For 11 crystals that contain carbon we calculated the minimum direct gaps with LDA in GPAW, and the results are in the table below. All geometries were relaxed with r2SCAN+rVV10 beforehand. Keep in mind that the mean atomic mass is worked out from the formula alone.

```
crystal         mean atomic mass (u)  minimum direct gap (eV)
GeC (P6_3/mmc)                  42.3                     0.56
SiC (P6_3/mmc)                  20.0                     1.13
GeSiC2 (R3m)                    31.2                     1.25
Se2C (Pnma)                     56.7                     2.23
Se2C (rutile)                   56.7                     2.20
Te2C (Cmce)                     89.1                     0.92
Te2C (Pa-3)                     89.1                     1.42
Te2C (Pbcn)                     89.1                     0.95
Se2C (Pna2_1)                   56.7                     2.29
SiGe4C3 (Pmm2)                  44.3                     0.58
Se2C (Pa-3)                     56.7                     2.50
```

The largest minimum direct gap in the table belongs to Se2C (Pa-3) (2.50 eV), the smallest minimum direct gap to GeC (0.56 eV). The minimum direct gap and the mean atomic mass show no obvious trend against each other in this set.